The table below lists the maximum gap near the Fermi level and maximum atomic spin moment of 9 point defects in crystals that contain iodine, as they were calculated with LDA in CP2K. Before these calculations, the structures had been relaxed with a different method, PBEsol.

```
crystal        crystal structure                              defect  max. gap near the Fermi level (eV)  max. spin moment of an atom (μB)
Cs3Rb3IBr2Cl3               Cmm2          Te-doped, cell of 36 atoms                                2.66                              0.80
CrH12IN4Cl2                 C2/m  I-on-Cl antisite, cell of 40 atoms                                1.91                              3.14
RbCdH2I3O                     Cc           N-doped, cell of 32 atoms                                1.17                              0.77
CdHgPI                      Pmm2        Hg vacancy, cell of 31 atoms                                0.51                              0.77
Rb2IBr                    P4/mmm    H interstitial, cell of 33 atoms                                1.53                              0.59
CsRbIBr                   P4/mmm                            12.5% Te                                2.76                              0.92
Ca2IN                       R-3m        Ca vacancy, cell of 27 atoms                                2.41                              0.01
AsI3                           –   Cd-doped, sheet, cell of 32 atoms                                2.15                              0.06
CdI2                           –                      7.14% S, sheet                                2.37                              0.68
```

Between the maximum atomic spin moment and the maximum gap near the Fermi level, no clear relation could be made out for these crystals. Of all the crystals listed, the I-on-Cl antisite in CrH12IN4Cl2 had the largest maximum atomic spin moment and the Ca vacancy in Ca2IN the smallest.